The table below lists the volume per atom and density of 7 crystals of space group Cmcm, calculated with PET-OMat-S in UPET.

```
crystal   volume per atom (Å³)  density (g/cm³)
YBi2                    30.037             9.34
CsFe2Se3                28.626             4.66
Na2NiAs2                21.247             3.98
NiHS2                   14.332             3.59
CsCu2Br3                30.715             4.50
HfTa2C3                 11.598            13.75
ZrNi                    16.693             7.46
```

No crystal in the table exceeds the density of HfTa2C3, which is 13.75 g/cm³, and none falls below that of NiHS2, which is 3.59 g/cm³. In this table, the volume per atom shows no clear dependence on the density. The density is obtained as the mean atomic mass divided by the volume per atom. With the mass in u and the volume in Å³, multiplication by 1.6605 gives the density in g/cm³.